**Crystals that contain lanthanum: heat capacity at 300 K and longitudinal speed of sound**

The table lists the heat capacity at 300 K and longitudinal speed of sound of 18 crystals that contain lanthanum. All values were calculated with PBEsol in VASP.

```
crystal	structure	isobaric heat capacity at 300 K (J/(K·mol of atoms))	longitudinal speed of sound (km/s)
LaTe	rock salt	25	3.72
LaSn3	Cu3Au type	26	3.72
LaScP2	P4/mmm	24	5.79
LaAs	rock salt	24	4.53
La2O3	R-3c	22	5.06
LaH2	fluorite	13	4.56
LaTl3	Cu3Au type	26	2.77
La4PSe3	Pm-3m	25	4.61
LaCu5	P6/mmm	25	4.37
LaCu	Pnma	25	3.22
LaPt2	cubic Laves	25	4.16
LaP	rock salt	24	5.14
LaCl3	P6_3/m	24	3.95
La2BiSb	P4/mmm	25	3.59
La3YAs4	Pm-3m	24	4.64
LaScAs2	P4/mmm	25	4.92
LaNi2	cubic Laves	25	4.25
La4PS3	Pm-3m	24	5.16
```

In most cases, where the heat capacity at 300 K is higher, the longitudinal speed of sound is lower. The trend fails for LaScAs2 against LaCl3. Heat capacity at 300 K: 25 J/(K·mol of atoms) and 24 J/(K·mol of atoms). Longitudinal speed of sound: 4.92 km/s and 3.95 km/s. The longitudinal speed of sound of LaScAs2 is higher despite the higher heat capacity at 300 K. Among the 4 crystals that contain phosphorus, the mean longitudinal speed of sound is 5.17 km/s. Among the others it is 4.10 km/s.